For 9 crystals of space group P1, the table gives the band gaps, as calculated with r2SCAN in VASP 6.6.1. The column of mean atomic mass is derived from the formula alone.

| crystal | mean atomic mass (u) | band gap (eV) |
|---|---|---|
| Si | 28.09 | 0.81 |
| Mg7ZnS8 | 30.75 | 4.19 |
| Cs4Mg3P4O16 | 36.46 | 0.02 |
| SiGe | 50.36 | 0.00 |
| CdS | 72.23 | 1.62 |
| WS2 | 82.65 | 1.15 |
| In2BiP | 117.40 | 0.03 |
| PbS | 119.63 | 1.40 |
| PbSe2 | 121.71 | 0.00 |

The 4 crystals that contain sulfur have a mean band gap of 2.09 eV, the others one of 0.17 eV. In this table, band gap and mean atomic mass show no clear relation.